The table lists the net spin moment per atom, degree of spin polarisation near the Fermi level, density of states near the Fermi level and formation energy of 9 crystals that contain chromium, calculated with PBEsol in VASP.

```
crystal,structure,net moment per atom (μB),degree of spin polarisation (%),DOS within 0.2 eV of the Fermi level (states/eV per atom),formation energy (eV/atom)
Sr2CrSnO6,Fm-3m,0.2,100.00,0.431,-2.374
Ca2CrNiO6,P4/mmm,0.1,61.50,0.453,-2.096
CrMoN2,P-6m2,0.3,38.20,0.635,-0.452
CrMoC2,R-3m,0.4,29.33,0.571,0.075
HfTi2CrN4,Cmmm,0.1,17.83,0.396,-1.584
Cr4Sn2CN,P-3m1,0.4,16.11,0.885,-0.144
CrReSe6,P4/m,0.0,10.56,0.641,0.055
TaV2CrC4,C2/m,0.1,3.66,0.504,-0.370
CrGaP,P-62m,0.1,3.42,0.786,-0.086
```

The density of states near the Fermi level mostly rises with the formation energy: a higher formation energy tends to mean a higher density of states near the Fermi level. CrMoC2 and Cr4Sn2CN run against this: CrMoC2 has the higher formation energy (0.075 eV/atom against −0.144 eV/atom), yet its density of states near the Fermi level is lower (0.571 states/eV per atom against 0.885 states/eV per atom). Of all entries, Cr4Sn2CN has the highest density of states near the Fermi level (0.885 states/eV per atom) and HfTi2CrN4 the lowest (0.396 states/eV per atom).